Calculated maximum atomic spin moments for crystals that contain antimony

For 14 crystals that contain antimony, maximum atomic spin moments were calculated with PBE using FLEUR. The results are given below. The column for mean atomic mass is derived from the composition alone.

```
crystal      structure  max. spin moment of an atom (μB)  mean atomic mass (u)
VWSb2            P-3m1                             1.601                119.58
Mn2InNi4Sb        R-3m                             3.596                 72.65
Mn3Zn2Co6Sb      P-3m1                             2.791                 64.24
VAlSb           P3_112                             0.430                 66.56
MnPd2Sb        Heusler                             4.025                 97.38
Li3V2SbO6         C2/m                             1.778                 28.37
WMoSb2           P-3m1                             0.237                130.83
InFe2Co4Sb        R-3m                             2.946                 73.00
TmSb         NiAs type                             1.411                145.34
InFeCo4NiSb        R3m                             2.896                 73.36
Mn2Co2SbAs       P-4m2                             3.313                 70.74
MnSb         NiAs type                             3.290                 88.35
NdSbTe          P4/nmm                             3.224                131.20
PrSbTe          P4/nmm                             2.043                130.09
```

Of all entries, MnPd2Sb has the largest maximum atomic spin moment, 4.025 μB, and WMoSb2 the smallest, 0.237 μB. The values of maximum atomic spin moment and mean atomic mass in the table are not related in a clear way. For the subset of 5 crystals that contain manganese, the average maximum atomic spin moment is 3.403 μB. The complementary subset averages 1.841 μB.